The table below gives the mean nearest-neighbour distance and Young's modulus of 10 crystals that contain aluminium, calculated with HSE06 in VASP.

```
crystal              mean nearest-neighbour distance (Å)  Young's modulus (GPa)
Al2CuAgTe4 (I-4)                                    2.65                     56
Al4GaSb2As3 (I-4m2)                                 2.53                     99
Al2GaAg3S6 (P31m)                                   2.41                     82
Al4GaAs3P2 (I-4m2)                                  2.41                    120
AlAgS2 (P3m1)                                       2.41                     91
AlCuSe2 (I-42d)                                     2.41                     79
Al4SeCN2 (I-42m)                                    1.99                    233
Al4CSN2 (I-42m)                                     1.97                    245
MgAl2O4 (spinel)                                    1.92                    273
Al4CN2O (I-42m)                                     1.91                    275
```

In the table, Al2CuAgTe4 has the largest mean nearest-neighbour distance and Al4CN2O the smallest mean nearest-neighbour distance, with values of 2.65 Å and 1.91 Å respectively. The Young's modulus and the mean nearest-neighbour distance tend to move in opposite directions: crystals with a higher Young's modulus mostly show a smaller mean nearest-neighbour distance. This does not hold for Al4GaSb2As3 and AlCuSe2. The Young's modulus of Al4GaSb2As3 is higher, at 99 GPa against 79 GPa, but its mean nearest-neighbour distance is larger, at 2.53 Å against 2.41 Å.